**Results: mean nearest-neighbour distance, density and density of states near the Fermi level of crystals of space group Cmmm**

The table below lists the mean nearest-neighbour distance, density and density of states near the Fermi level of 14 crystals of space group Cmmm, all calculated with PBE in GPAW.

| crystal | mean nearest-neighbour distance (Å) | density (g/cm³) | DOS within 0.2 eV of the Fermi level (states/eV per atom) |
|---|---|---|---|
| CuGe3Te4 | 2.887 | 6.571 | 0.44 |
| GeSnSe4 | 2.629 | 5.271 | 0.45 |
| HfTa | 2.960 | 14.865 | 1.70 |
| S | 2.576 | 3.107 | 0.46 |
| TiFeH2 | 1.853 | 5.844 | 0.63 |
| AgW | 2.703 | 14.417 | 0.69 |
| HfTaSi2 | 2.641 | 10.288 | 0.49 |
| NbMo | 2.777 | 9.364 | 0.64 |
| CuRh | 2.590 | 10.234 | 1.30 |
| CaYAl8 | 2.720 | 2.783 | 0.54 |
| Co2PtRh | 2.640 | 13.072 | 1.33 |
| TiTa2NbRu4 | 2.701 | 12.041 | 0.92 |
| TiNb3Ru4 | 2.681 | 9.764 | 1.04 |
| MgAl2 | 2.924 | 2.368 | 0.39 |

The density is highest for HfTa and lowest for MgAl2, at 14.865 g/cm³ and 2.368 g/cm³ respectively. Broadly speaking, crystals whose density is higher mostly have a higher density of states near the Fermi level too. This does not hold for CuGe3Te4 and CaYAl8. The density of CuGe3Te4 is higher (6.571 g/cm³ against 2.783 g/cm³), but its density of states near the Fermi level of 0.44 states/eV per atom is lower than the 0.54 states/eV per atom of CaYAl8. HfTaSi2 and CuRh have almost the same density (10.288 g/cm³ and 10.234 g/cm³), but their density of states near the Fermi level differs clearly: 0.49 states/eV per atom against 1.30 states/eV per atom. The mean density is 12.398 g/cm³ for the 3 crystals that contain tantalum and 7.527 g/cm³ for all the others.